**Crystals of space group P6_3mc that contain carbon and their calculated lattice parameter a and formation energy**

Calculated values of the lattice parameter a and formation energy for 11 crystals of space group P6_3mc that contain carbon are summarized below. The calculations used PBE as implemented in GPAW. The mean atomic mass needs no calculation, since it follows from the chemical formula alone.

| crystal | a (Å) | formation energy (eV/atom) | mean atomic mass (u) |
|---|---|---|---|
| SiC | 3.1004 | -0.25 | 20.0 |
| AlGaCO | 3.1547 | -0.73 | 31.2 |
| VGaC2 | 3.3141 | 0.42 | 36.2 |
| NbInC2 | 3.5627 | 0.49 | 57.9 |
| NbSbC2 | 3.3965 | 0.64 | 59.7 |
| HfTiC2 | 3.6492 | -0.38 | 62.6 |
| NbTlC2 | 3.6065 | 0.80 | 80.3 |
| GeSn2C | 3.9519 | 0.65 | 80.5 |
| TaSbC2 | 3.3993 | 0.61 | 81.7 |
| GePb2C | 4.1022 | 0.99 | 124.8 |
| SnPb2C | 3.6537 | 0.83 | 136.3 |

Of all entries, GePb2C shows the largest lattice parameter a and SiC the smallest, at 4.1022 Å and 3.1004 Å respectively. In general, the lattice parameter a is larger where the mean atomic mass is higher, with some exceptions. TaSbC2 runs against this trend. Its mean atomic mass is higher than that of HfTiC2 (81.7 u against 62.6 u), yet its lattice parameter a is smaller (3.3993 Å against 3.6492 Å).